Calculated values of the ionisation energy, electron affinity and band gap are reported for 13 films with (11-20) faces. All calculations were performed with the unnamed plane-wave code at the HSE06 level. The crystal structures were not relaxed in these calculations but taken from a prior relaxation with r2SCAN.

| crystal | crystal structure | film | ionisation energy (eV) | electron affinity (eV) | band gap (eV) |
|---|---|---|---|---|---|
| Sc2BiP(11-20) | P6_3/mmc | 3.8 Å | 5.8 | 4.44 | 1.399 |
| Ga2InB2Sb5(11-20) | R3m | 8.2 Å | 4.9 | 4.12 | 0.745 |
| Al3GaP2N2(11-20) | P3m1 | 8.7 Å | 5.5 | 3.67 | 1.876 |
| GaInAs2(11-20) | R3m | 8.3 Å | 5.3 | 3.64 | 1.695 |
| In4CdSb4S(11-20) | R3m | 4.5 Å | 5.3 | 3.48 | 1.782 |
| AlInP2(11-20) | R3m | 4.0 Å | 6.2 | 3.42 | 2.804 |
| Si2GeSn(11-20) | R3m | 10.3 Å, H-capped | 4.8 | 3.19 | 1.642 |
| MgMoN2(11-20) | P6_3/mmc | 5.8 Å | 3.5 | 3.09 | 0.445 |
| SrCaCu2P2(11-20) | P-3m1 | 6.0 Å | 4.2 | 3.06 | 1.122 |
| BaHfAs2(11-20) | R-3m | 8.0 Å | 3.6 | 2.85 | 0.784 |
| LiNbO2(11-20) | P6_3/mmc | 5.7 Å | 3.0 | 2.38 | 0.669 |
| CsCrS2(11-20) | R-3m | 7.3 Å | 3.8 | 2.23 | 1.553 |
| LaYO3(11-20) | P-3m1 | 7.5 Å | 4.9 | 1.07 | 3.864 |

The highest ionisation energy is found for AlInP2(11-20) (6.2 eV), the lowest for LiNbO2(11-20) (3.0 eV). As a general tendency, crystals whose ionisation energy is higher also have a larger band gap. One counterexample is found in Sc2BiP(11-20), whose ionisation energy is higher than that of LaYO3(11-20) (5.8 eV against 4.9 eV) while its band gap is smaller (1.399 eV against 3.864 eV). When the crystals are divided according to whether they contain indium, mean ionisation energies of 5.4 eV (for the 4 that do) and 4.3 eV (for the others) are obtained.